Calculated volume per atom, minimum optical phonon frequency, Debye temperature and longitudinal speed of sound of crystals of four elements

The volume per atom, minimum optical phonon frequency, Debye temperature and longitudinal speed of sound of 10 crystals of four elements follow, all computed in SevenNet with SevenNet-l3i5.

```
crystal,structure,volume per atom (Å³),min. optical phonon at Γ (cm⁻¹),elastic Debye temperature (K),longitudinal speed of sound (km/s)
In3AuAs3P,Amm2,27.630,25.6,200.1,3.56
CsRbTiCl6,F-43m,31.465,31.8,127.5,2.31
Nb2AlCN2,I4mm,10.494,71.9,627.0,7.97
Mg3CdHg2Te6,Pm,35.841,16.2,148.8,2.99
YMg4NbO8,I-4,14.691,88.7,389.9,5.95
Hf2SiGeO8,Pmmm,10.780,74.4,592.6,7.15
ZnGa4CdO8,F-43m,11.411,113.2,455.9,6.28
MgHg3Se2S2,R3m,27.943,21.5,165.7,3.18
MgZn2CdO4,Amm2,14.063,46.0,329.8,5.35
Ba2TaRuO6,Fm-3m,13.845,109.5,425.8,5.83
```

The Debye temperature ranges from 127.5 K for CsRbTiCl6 to 627.0 K for Nb2AlCN2. Across the table, longitudinal speeds of sound and Debye temperatures mostly rise together. Compare YMg4NbO8 with Ba2TaRuO6: the longitudinal speed of sound of YMg4NbO8 is higher at 5.95 km/s (against 5.83 km/s), but its Debye temperature of 389.9 K is lower than the 425.8 K of Ba2TaRuO6. Averaged over the 5 crystals that contain oxygen, the Debye temperature is 438.8 K. The others average 253.8 K.